The table below lists the band gap and lattice parameter a of 14 crystals with the wurtzite structure, as calculated with rev-vdW-DF2 in Quantum ESPRESSO 7.5.

<table>
<tr><th>crystal</th><th>band gap (eV)</th><th>a (Å)</th></tr>
<tr><td>AsS</td><td>0.000</td><td>4.68</td></tr>
<tr><td>HS</td><td>0.000</td><td>2.99</td></tr>
<tr><td>BS</td><td>0.000</td><td>3.45</td></tr>
<tr><td>YCl</td><td>0.000</td><td>3.56</td></tr>
<tr><td>HgF</td><td>0.000</td><td>3.15</td></tr>
<tr><td>HgI</td><td>0.000</td><td>4.28</td></tr>
<tr><td>GaAs</td><td>0.238</td><td>4.01</td></tr>
<tr><td>SnSe</td><td>0.714</td><td>5.05</td></tr>
<tr><td>BP</td><td>1.035</td><td>3.20</td></tr>
<tr><td>SnO</td><td>1.213</td><td>4.13</td></tr>
<tr><td>PbO</td><td>1.768</td><td>4.21</td></tr>
<tr><td>BeSe</td><td>3.263</td><td>3.64</td></tr>
<tr><td>BeS</td><td>3.630</td><td>3.43</td></tr>
<tr><td>BN</td><td>5.234</td><td>2.55</td></tr>
</table>

The lattice parameter a is largest for SnSe, at 5.05 Å, and smallest for BN, at 2.55 Å. In these data, knowledge of the band gap gives little indication of the lattice parameter a. Separating out the 3 crystals that contain boron gives a mean lattice parameter a of 3.07 Å for this group and 3.92 Å for the others.